For 9 point defects in crystals that contain zirconium, we calculated distance to the site's neighbours and change in volume per atom with r2SCAN+D3(BJ) in VASP. The results are in the table.

<table>
<tr><th>crystal</th><th>crystal structure</th><th>defect</th><th>mean distance to neighbours (Å)</th><th>change in volume (%)</th></tr>
<tr><td>ZrHf2TiSe8</td><td>P-3m1</td><td>12.5% Bi</td><td>3.148</td><td>1.969</td></tr>
<tr><td>ZrHfTa2Se8</td><td>P2/m</td><td>12.5% As</td><td>2.607</td><td>−0.200</td></tr>
<tr><td>ZrVSe2S2</td><td>P-3m1</td><td>12.5% As</td><td>2.502</td><td>−0.836</td></tr>
<tr><td>ZrHfTeSe3</td><td>Pm</td><td>In-doped, cell of 24 atoms</td><td>2.796</td><td>0.266</td></tr>
<tr><td>ZrSn2SeS5</td><td>P3m1</td><td>As-doped, cell of 36 atoms</td><td>2.711</td><td>−0.079</td></tr>
<tr><td>ZrHf3S8</td><td>C2/m</td><td>6.25% As</td><td>2.671</td><td>−0.380</td></tr>
<tr><td>ZrTiSeS3</td><td>P3m1</td><td>Sb-doped, cell of 24 atoms</td><td>2.564</td><td>1.128</td></tr>
<tr><td>Zr2Pt3Se7S3</td><td>P3m1</td><td>4.76% As</td><td>2.476</td><td>−1.230</td></tr>
<tr><td>ZrHf2SeS5</td><td>P3m1</td><td>12.5% V</td><td>2.506</td><td>−1.322</td></tr>
</table>

The change in volume per atom is largest for ZrHf2TiSe8 with 12.5% Bi, with 1.969 %, and smallest for ZrHf2SeS5 with 12.5% V, with −1.322 %. The change in volume per atom and the distance to the site's neighbours mostly go together: a larger change in volume per atom usually means a larger distance to the site's neighbours. Not all crystals follow this. Sb-doped ZrTiSeS3 has a larger change in volume per atom than As-doped ZrSn2SeS5, 1.128 % against −0.079 %. Its distance to the site's neighbours, 2.564 Å, is still smaller than the 2.711 Å of As-doped ZrSn2SeS5. Crystals that contain sulfur (6 of them) average −0.453 % in change in volume per atom, the rest 0.678 %.